### Crystals that contain nickel: formation energy, density and mean nearest-neighbour distance

For 11 crystals that contain nickel, the following table gives the formation energy, density and mean nearest-neighbour distance as calculated with PBE in VASP. Unlike the other columns, the mean atomic mass needs no calculation: it comes straight from the formula.

| crystal | structure | mean atomic mass (u) | formation energy (eV/atom) | density (g/cm³) | mean nearest-neighbour distance (Å) |
|---|---|---|---|---|---|
| Ni2Ru3 | P-3m1 | 84.1 | 0.5523 | 10.103 | 2.4091 |
| NiMo3 | Fm-3m | 86.6 | 0.2130 | 9.775 | 2.6731 |
| Ni3CuAg3AuSn4 | P2/m | 102.9 | −0.0102 | 9.510 | 2.6420 |
| NiCu5Sn2 | Pmm2 | 76.7 | −0.0229 | 8.915 | 2.6309 |
| HfNiGe2 | Pmmn | 95.6 | −0.2928 | 9.956 | 2.5263 |
| Zr2Ni | I4/mcm | 80.4 | −0.3362 | 7.233 | 2.7154 |
| Ni3PdSi4 | R3 | 49.4 | −0.3579 | 6.646 | 2.4052 |
| TiZnNi2 | Pmmm | 57.7 | −0.3585 | 7.399 | 2.5588 |
| Al2Ni | I4/mmm | 37.6 | −0.3966 | 4.614 | 2.5502 |
| CoNi2PtSi8 | P4mm | 49.7 | −0.4110 | 5.931 | 2.3519 |
| Zr4Ni3P8 | P-4m2 | 52.6 | −0.9861 | 5.731 | 2.4562 |

The formation energy and the density mostly go up together in this table: a higher formation energy usually comes with a higher density. Ni3CuAg3AuSn4 goes against this: its formation energy is higher than that of HfNiGe2 (−0.0102 eV/atom against −0.2928 eV/atom), yet its density is lower (9.510 g/cm³ against 9.956 g/cm³). Looking down the density column, the largest value belongs to Ni2Ru3 (10.103 g/cm³) and the smallest to Al2Ni (4.614 g/cm³).